I've put the net spin moments per atom of 14 crystals that contain sulfur into the table below. The figures come from LDA calculations run in SIESTA 5.4.2. For the geometries, I used structures that had been relaxed with PBEsol beforehand. The mean atomic masses come straight from the chemical formulae rather than from the calculations.

| crystal | structure | net moment per atom (μB) | mean atomic mass (u) |
|---|---|---|---|
| MnCdS2 | Cm | 0.000 | 57.87 |
| Fe2SeS | C2/m | 0.001 | 55.68 |
| Ba2TiVS6 | P-3m1 | 0.016 | 56.58 |
| ZrTi2VS8 | P2/m | 0.054 | 41.20 |
| Ti2NbVS8 | P2/m | 0.071 | 41.34 |
| Ca2V2S3O3 | Fmm2 | 0.152 | 32.62 |
| HfVS4 | Pc | 0.167 | 59.61 |
| Sc2MnS3 | Immm | 0.689 | 40.17 |
| NaCrS2 | P-3m1 | 0.750 | 34.78 |
| CrAgS2 | R3m | 0.750 | 56.00 |
| Cr2HgS4 | spinel | 0.852 | 61.83 |
| Mn2ZnS3 | Immm | 1.385 | 45.24 |
| ScMn2S3 | Immm | 1.447 | 41.84 |
| MnS | rock salt | 2.025 | 43.50 |

The net spin moment per atom is largest for MnS, at 2.025 μB, and smallest for MnCdS2, at 0.000 μB. The net spin moment per atom and the mean atomic mass seem to vary quite independently of each other in these crystals. The 5 crystals that contain manganese have a mean net spin moment per atom of 1.109 μB, compared with 0.313 μB for the rest.